### Shear modulus and elastic constant C12 for crystals that contain nickel

The shear modulus and elastic constant C12 given here for 9 crystals that contain nickel come from PET-OMat-S calculations in UPET 0.3.1.

```
crystal        structure  shear modulus (GPa)  C12 (GPa)
MnNi2O4           spinel                14.95        143
FeNiTe2            P-3m1                44.13         83
Co3NiSn4              R3                44.73         83
Zn2Al3Ni5         P4/mmm                51.25        140
Mn4CoNi2Pt          P4mm                57.87        124
NiH            rock salt                59.05        175
Ti2TaAl11Ni2        P4mm                66.65         78
Nb2Ni3Ag            R-3m                68.17        131
Be3Ni         Cu3Au type                78.38        151
```

No clear link between shear modulus and elastic constant C12 appears here. NiH has the highest elastic constant C12 in the table (175 GPa), Ti2TaAl11Ni2 the lowest elastic constant C12 (78 GPa).